For 10 crystals of two elements, the band gaps were calculated with PBE, using Quantum ESPRESSO. The results are given in the table below. Structural relaxation was done in advance with rev-vdW-DF2, and these calculations start from the relaxed structures. The mean atomic mass column follows from the chemical formula and does not depend on the calculations.

| crystal | band gap (eV) | mean atomic mass (u) |
|---|---|---|
| SiC (zinc blende) | 1.37 | 20.0 |
| MnCl2 (R-3m) | 1.89 | 41.9 |
| SnS (Pnma) | 0.77 | 75.4 |
| CdS (NiAs type) | 0.62 | 72.2 |
| GeF2 (Pnma) | 4.14 | 36.9 |
| GeF2 (rutile) | 2.93 | 36.9 |
| SnO (Pmn2_1) | 1.40 | 67.4 |
| WSe2 (P6_3/mmc) | 0.97 | 113.9 |
| GeO (Cmc2_1) | 1.80 | 44.3 |
| BN (P-6m2) | 4.35 | 12.4 |

The band gap and the mean atomic mass mostly move in opposite directions. A crystal with a larger band gap usually has a lower mean atomic mass. Comparing MnCl2 with SiC shows an exception. The band gap of MnCl2 is larger (1.89 eV against 1.37 eV), while its mean atomic mass is higher (41.9 u against 20.0 u). At the upper end of the band gap values is BN, with 4.35 eV. At the lower end is CdS, with 0.62 eV. The 3 crystals that contain germanium have a mean band gap of 2.96 eV. For the others, the mean is 1.62 eV.